### Computed band gap, density and volume per atom of selected crystals of space group P2_1/c

For 10 crystals of space group P2_1/c, the band gap, density and volume per atom were calculated with r2SCAN, using VASP, and are summarised in the table. Unlike the other values, the mean atomic mass was not calculated but taken from the formula.

```
crystal,mean atomic mass (u),band gap (eV),density (g/cm³),volume per atom (Å³)
K2CuF4,31.10,2.2,3.2,15.979
TiVO4,27.13,0.0,4.4,10.129
SiPb2Se4,108.34,2.1,6.0,29.877
ZrSnO4,45.66,3.3,6.0,12.544
Sr2ZrHfO6,54.09,4.4,6.5,13.747
Ag3O4,55.37,0.0,7.0,13.060
AuTeI,150.49,1.2,7.1,35.100
SrBiO3,68.92,0.7,7.4,15.560
TaNbO4,56.31,0.0,7.9,11.784
Pd7Se2,100.32,0.0,10.5,15.860
```

The largest volume per atom in the table is found for AuTeI (35.100 Å³), the smallest for TiVO4 (10.129 Å³). The volume per atom and the mean atomic mass tend to rise together, with a larger volume per atom usually accompanied by a higher mean atomic mass.

The tendency does not hold for K2CuF4 compared with TaNbO4. With volume per atom values of 15.979 Å³ and 11.784 Å³, their mean atomic masses are 31.10 u and 56.31 u, so the mean atomic mass of K2CuF4 is lower. K2CuF4 and Pd7Se2 have nearly the same volume per atom (15.979 Å³ and 15.860 Å³) but clearly different values of the mean atomic mass (31.10 u and 100.32 u). If the table is divided, the 6 crystals that contain oxygen give a mean volume per atom of 12.804 Å³, and the others give 24.204 Å³.